Point defects in crystals that contain yttrium: maximum gap near the Fermi level and defect formation energy

Here are 9 point defects in crystals that contain yttrium, each with its maximum gap near the Fermi level and defect formation energy. The numbers come from calculations with LDA, run in VASP.

\begin{tabular}{lrrrr}
\hline
crystal & crystal structure & defect & max. gap near the Fermi level (eV) & defect formation energy (eV) \\
\hline
Cs2YAgF6 & Fm-3m & Y-on-Ag antisite, cell of 40 atoms & 2.80 & -2.2 \\
YSc2AlN4 & R3m & Sc vacancy (site 2 of 2), cell of 31 atoms & 0.47 & 10.3 \\
YScInN3 & P3m1 & Y vacancy, cell of 23 atoms & 1.47 & 8.9 \\
LaYO3 & P3m1 & O vacancy (4-fold site), cell of 29 atoms & 3.18 & 7.2 \\
YScSi2O7 & C2 & O vacancy (site 3 of 4), cell of 32 atoms & 3.85 & 6.1 \\
YAl3O6 & R3 & H interstitial, cell of 41 atoms & 2.87 & 3.2 \\
La3YO6 & Cm & La vacancy (site 2 of 3), cell of 29 atoms & 3.83 & 13.0 \\
YNbO4 & P2\_1 & O vacancy (next to 2 Nb, 3 O and 2 Y), cell of 23 atoms & 2.26 & 5.8 \\
LaYTa2O8 & C2 & O vacancy (site 4 of 4), cell of 23 atoms & 2.80 & 7.0 \\
\hline
\end{tabular}

The maximum gap near the Fermi level spans a range from 0.47 eV for the Sc vacancy in YSc2AlN4 to 3.85 eV for the O vacancy in YScSi2O7. Sorting the crystals by maximum gap near the Fermi level does not sort them by defect formation energy in any recognisable way. Among the crystals, 6 contain oxygen. Their mean maximum gap near the Fermi level is 3.13 eV, compared with 1.58 eV for the others. The maximum gap near the Fermi level of the O vacancy in YScSi2O7 is 3.85 eV, and that of the La vacancy in La3YO6 is 3.83 eV. These are nearly the same. The defect formation energy, 6.1 eV against 13.0 eV, is clearly not.

All defects here are neutral. Their energies assume that atoms are exchanged with the pure elements.